Calculated values (PBEsol, the unnamed code) of the work function, surface energy and mean nearest-neighbour distance for 12 films that contain nitrogen follow.

```json
[
  {"crystal": "Hf6Al2CN(110)", "crystal structure": "C2/m", "film": "9.5 Å", "work function (eV)": 3.426, "surface energy (J/m²)": 2.5, "mean nearest-neighbour distance (Å)": 2.3033},
  {"crystal": "Nb2WCN2(010)", "crystal structure": "Amm2", "film": "8.8 Å", "work function (eV)": 4.251, "surface energy (J/m²)": 3.2, "mean nearest-neighbour distance (Å)": 2.1306},
  {"crystal": "MoN(10-10)", "crystal structure": "P6_3/mmc", "film": "4.9 Å", "work function (eV)": 4.562, "surface energy (J/m²)": 2.2, "mean nearest-neighbour distance (Å)": 2.0696},
  {"crystal": "WMoN2(10-10)", "crystal structure": "P-3m1", "film": "4.9 Å", "work function (eV)": 4.750, "surface energy (J/m²)": 2.0, "mean nearest-neighbour distance (Å)": 2.0789},
  {"crystal": "InN(110)", "crystal structure": "rock salt", "film": "8.2 Å", "work function (eV)": 4.487, "surface energy (J/m²)": 1.7, "mean nearest-neighbour distance (Å)": 2.2571},
  {"crystal": "Ga3Sb2N(100)", "crystal structure": "I-4m2", "film": "7.8 Å", "work function (eV)": 4.285, "surface energy (J/m²)": 0.2, "mean nearest-neighbour distance (Å)": 2.2820},
  {"crystal": "TaMoCN(11-20)", "crystal structure": "P-6m2", "film": "7.2 Å", "work function (eV)": 3.771, "surface energy (J/m²)": 1.4, "mean nearest-neighbour distance (Å)": 2.0549},
  {"crystal": "ZrHfTiN3(11-20)", "crystal structure": "P3m1", "film": "6.3 Å", "work function (eV)": 3.193, "surface energy (J/m²)": 2.9, "mean nearest-neighbour distance (Å)": 2.0681},
  {"crystal": "ZrHfNbN3(11-20)", "crystal structure": "P3m1", "film": "6.3 Å", "work function (eV)": 3.186, "surface energy (J/m²)": 2.8, "mean nearest-neighbour distance (Å)": 2.1169},
  {"crystal": "MgZn2N2(11-20)", "crystal structure": "P-3m1", "film": "5.0 Å", "work function (eV)": 4.913, "surface energy (J/m²)": 1.9, "mean nearest-neighbour distance (Å)": 2.0373},
  {"crystal": "ZrTiN(100)", "crystal structure": "Cmmm", "film": "13.9 Å", "work function (eV)": 3.609, "surface energy (J/m²)": 2.2, "mean nearest-neighbour distance (Å)": 2.1182},
  {"crystal": "Nb4CN(010)", "crystal structure": "P2_1/m", "film": "7.8 Å", "work function (eV)": 3.511, "surface energy (J/m²)": 3.1, "mean nearest-neighbour distance (Å)": 2.0915}
]
```

Knowing the mean nearest-neighbour distance of a crystal in this table says little about its work function. Of all entries, Hf6Al2CN(110) has the largest mean nearest-neighbour distance, at 2.3033 Å, and MgZn2N2(11-20) the smallest, at 2.0373 Å. MoN(10-10) (mean nearest-neighbour distance 2.0696 Å) and ZrHfTiN3(11-20) (mean nearest-neighbour distance 2.0681 Å) are close in mean nearest-neighbour distance but differ clearly in work function, 4.562 eV against 3.193 eV.